Here we have 10 crystals that contain sulfur. For each one the table gives the formation energy and mean nearest-neighbour distance. These are calculated values, from PBE+D3(BJ) runs in VASP 6.6.1.

```
crystal	structure	formation energy (eV/atom)	mean nearest-neighbour distance (Å)
NbV2ReS8	P3m1	-0.8842	2.38
AsHS3	R-3	0.1740	1.99
ReW2SnS8	P3m1	-0.5506	2.45
Nb4Se3S5	P3m1	-1.0388	2.51
ZnSnS2	Cm	-0.5479	2.41
Zr4Te3S5	Pm	-1.3592	2.63
In6Te2Se3S	Cm	-0.4104	2.67
NbGaSe2S2	Pm	-0.6576	2.43
Zr5Se9S	P3m1	-1.3730	2.67
Bi2Sb2Te3Se2S	Pm	-0.2473	2.87
```

Look at the mean nearest-neighbour distance and formation energy columns side by side. No clear trend appears in this set. In this set, AsHS3 has the highest formation energy: 0.1740 eV/atom. Zr5Se9S lies at the other end, with -1.3730 eV/atom.